# Calculated minimum optical phonon frequency and density of crystals of space group P6/mmm

The table below lists the minimum optical phonon frequency and density of 9 crystals of space group P6/mmm, all calculated with PBEsol in VASP 6.6.1.

```
crystal  min. optical phonon at Γ (cm⁻¹)  density (g/cm³)
LiAu2                                −35             13.1
ThAu2                                 66             15.8
PtPb                                 −37             14.5
Al2Mo                                −57              5.6
Li3N                                 −97              1.3
CaHg5                                −40             11.4
LaB2                                 282              6.7
LaNi2                                105              7.7
ThAl2                                150              6.9
```

Comparing the density and the minimum optical phonon frequency column, we find no clear trend between them. Of the crystals in the table, ThAu2 has the highest density, 15.8 g/cm³, and Li3N the lowest, 1.3 g/cm³. When you meet a negative number among the phonon frequencies in the table, read it as an imaginary frequency. The structure in this form is then not stable.